Calculated band gap and density of crystals of space group P-3m1

This table gathers calculated values of band gap and density for 8 crystals of space group P-3m1. The calculations used rev-vdW-DF2 and were run in Quantum ESPRESSO 7.5.

```
crystal    band gap (eV)  density (g/cm³)
Al2SeS              1.26            2.911
ZrTiS4              0.21            3.575
Ga2SeS              1.03            4.452
In2SeS              0.42            4.985
Al2Ge2Te5           0.00            5.691
CuAgB2C2            0.00            6.042
HfTiSe4             0.00            6.439
Mo2Te3S             0.00            7.134
```

In the series Al2SeS 1.26 eV, Ga2SeS 1.03 eV, In2SeS 0.42 eV, only one element changes, moving down its group, and the band gap decreases every time. Crystals with a higher density tend to have a smaller band gap.

Compare Ga2SeS and ZrTiS4: the density is higher for Ga2SeS (4.452 g/cm³ against 3.575 g/cm³), while the band gap of Ga2SeS is larger (1.03 eV against 0.21 eV). On average, the band gap is 0.68 eV for the 4 crystals that contain selenium and 0.05 eV for the others.